For 9 crystals that contain gallium, the volume per atom and density were calculated with revTPSS, using VASP, and are listed in the table. Mean atomic masses are derived from the formulas and are not outputs of the calculations.

```
crystal,structure,mean atomic mass (u),volume per atom (Å³),density (g/cm³)
AlGaCu2O4,P-3m1,36.0,10.528,5.674
Ga2SbAs,P-4m2,84.0,25.755,5.418
GaInTl2Se4,I-42m,113.6,26.845,7.030
LiGa2Pd,Heusler,63.2,13.952,7.522
GaIn2Bi2P,I-4m2,124.7,31.840,6.504
GaInSbAs,R3m,95.3,28.698,5.515
AlGaPN,P-6m2,35.4,15.330,3.837
Ga3AlAs4,P-43m,67.0,22.837,4.870
GaNi6Si,P4/mmm,56.2,10.607,8.806
```

As a rule, the mean atomic mass is higher where the volume per atom is larger, though the trend is not strict. The trend does not hold for AlGaPN and GaNi6Si. Although AlGaPN has a larger volume per atom (15.330 Å³ versus 10.607 Å³), its mean atomic mass is lower, at 35.4 u compared with 56.2 u. The volume per atom ranges from 10.528 Å³ for AlGaCu2O4 to 31.840 Å³ for GaIn2Bi2P. Not all of these crystals have necessarily been made. Calculations like these cannot tell, and some exist only on paper.